For 9 crystals that contain rubidium, the band gaps were calculated with AM05. The calculations were performed with SIESTA, and the results are collected in the table. Unlike the other columns, the mean atomic mass is not obtained from the calculations but from the formula of each crystal.

| crystal | mean atomic mass (u) | band gap (eV) |
|---|---|---|
| Rb2CdPbI6 (P4/mmm) | 125.2 | 0.34 |
| RbReO4 (I4_1/a) | 55.9 | 4.24 |
| RbAu3PBr (P3m1) | 131.2 | 0.21 |
| RbMnF3 (cubic perovskite) | 39.5 | 2.92 |
| RbNa3F4 (Pm-3m) | 28.8 | 4.84 |
| RbIO4 (F-43m) | 46.1 | 1.98 |
| RbAu3PI (P3m1) | 139.0 | 0.24 |
| Rb2Se2SN2O3 (Pm) | 43.7 | 1.07 |
| RbAgB2F8 (Amm2) | 30.6 | 3.93 |

The band gaps and mean atomic masses in the table are broadly anticorrelated: crystals with a larger band gap mostly show a lower mean atomic mass. This trend is not followed by RbReO4 and RbMnF3. For RbReO4, the band gap is 4.24 eV and the mean atomic mass is 55.9 u, while for RbMnF3 they are 2.92 eV and 39.5 u. Thus the band gap of RbReO4 is larger, but its mean atomic mass is higher.